## Crystals that contain palladium and their minimum optical phonon frequency, elastic constant C11 and elastic constant C13

The minimum optical phonon frequency, elastic constant C11 and elastic constant C13 shown here for 13 crystals that contain palladium were not measured but calculated, with PBEsol as implemented in the unnamed code.

```
crystal,structure,min. optical phonon at Γ (cm⁻¹),C11 (GPa),C13 (GPa)
Fe2PdPt5,I4/mmm,56.8,398,199.3
MgPd2Pt5,I4/mmm,78.7,310,182.1
V2Pd,P4/nmm,89.3,270,172.7
InCuPd2,I4/mmm,124.0,210,147.6
AgPd2Sn,P-6m2,124.8,116,97.6
NiAuPdSn,P3m1,97.4,134,95.8
CuAuPd2Sn,P3m1,68.6,172,93.8
BaPdSiGe2,I4mm,110.5,136,60.7
SrPdP,P6_3/mmc,74.5,159,41.2
Rb2AgPdF6,I4/mmm,44.7,76,31.7
Na2PdC2,P-3m1,88.7,47,16.2
Rb2PdC2,P-3m1,37.7,36,10.2
Cs4PdPt,R-3m,28.4,19,10.1
```

The highest elastic constant C11 in the table was found for Fe2PdPt5 (398 GPa), the lowest for Cs4PdPt (19 GPa). On the whole, the elastic constant C13 increased with the elastic constant C11, so that crystals with a higher elastic constant C11 mostly had a higher elastic constant C13.

An exception to this tendency was SrPdP: its elastic constant C11 was higher than that of AgPd2Sn (159 GPa against 116 GPa), yet its elastic constant C13 was lower (41.2 GPa against 97.6 GPa). Averaged over the 3 crystals that contain platinum, the elastic constant C11 was 242 GPa, compared with 136 GPa for the remaining crystals.